**Table of minimum optical phonon frequency, maximum zone-centre phonon frequency without LO shift and lattice parameter a for crystals of the CdI2 type**

The table holds 6 crystals of the CdI2 type with their minimum optical phonon frequency, maximum zone-centre phonon frequency without LO shift and lattice parameter a, all calculated with PET-OMat-S using UPET.

```
crystal  min. optical phonon at Γ (cm⁻¹)  max. phonon at Γ, no LO shift (cm⁻¹)   a (Å)
Na2F                                 112                                220.46  3.4328
BaSi2                                135                                387.33  4.0798
LiCu2                                 81                                410.49  2.5744
SrSi2                                153                                411.62  3.9731
CaSi2                                183                                433.44  3.8855
Nb2N                                 123                                523.30  3.1512
```

I get the smallest lattice parameter a for LiCu2 (2.5744 Å) and the largest lattice parameter a for BaSi2 (4.0798 Å). Crystals with a higher minimum optical phonon frequency mostly have a larger lattice parameter a as well, though not in every case.

Compare CaSi2 and BaSi2. The minimum optical phonon frequency of CaSi2 is higher (183 cm⁻¹ against 135 cm⁻¹), and still its lattice parameter a is smaller (3.8855 Å against 4.0798 Å). I followed one element down its group: CaSi2 3.8855 Å, SrSi2 3.9731 Å, BaSi2 4.0798 Å. The lattice parameter a rises at every step. The 3 crystals that contain silicon have a mean lattice parameter a of 3.9795 Å, the others one of 3.0528 Å.